Density of states near the Fermi level and degree of spin polarisation near the Fermi level in crystals of three elements

This entry lists 11 crystals of three elements together with their density of states near the Fermi level and degree of spin polarisation near the Fermi level, which I obtained from PBEsol calculations in VASP.

| crystal | DOS within 0.2 eV of the Fermi level (states/eV per atom) | degree of spin polarisation (%) |
|---|---|---|
| Dy2CF2 (P-3m1) | 2.384 | 99.87 |
| LiFeO2 (I4_1/amd) | 0.637 | 48.70 |
| Zn2CuO3 (I-4m2) | 0.493 | 50.75 |
| LaMnO3 (cubic perovskite) | 0.239 | 27.92 |
| Mn2SbAs (P-6m2) | 0.627 | 23.91 |
| TaCrO4 (Cmmm) | 0.125 | 96.60 |
| Ni3Ag4Mo (R3m) | 0.982 | 35.26 |
| CrCo2Ge (Heusler) | 0.615 | 98.10 |
| V2MnCo (P4/mmm) | 0.861 | 39.95 |
| TiFe3N (Pm-3m) | 0.788 | 30.51 |
| ZrRuN (P4/nmm) | 0.936 | 8.81 |

- Dy2CF2 has the highest density of states near the Fermi level in the table, 2.384 states/eV per atom, and TaCrO4 the lowest, 0.125 states/eV per atom.
- There is no clear tendency linking the degree of spin polarisation near the Fermi level to the density of states near the Fermi level among these crystals.
- The 4 crystals that contain oxygen have a mean density of states near the Fermi level of 0.373 states/eV per atom, the others one of 1.028 states/eV per atom.
- I note that Mn2SbAs and CrCo2Ge share nearly the same density of states near the Fermi level (0.627 states/eV per atom, 0.615 states/eV per atom) but differ clearly in degree of spin polarisation near the Fermi level (23.91 %, 98.10 %).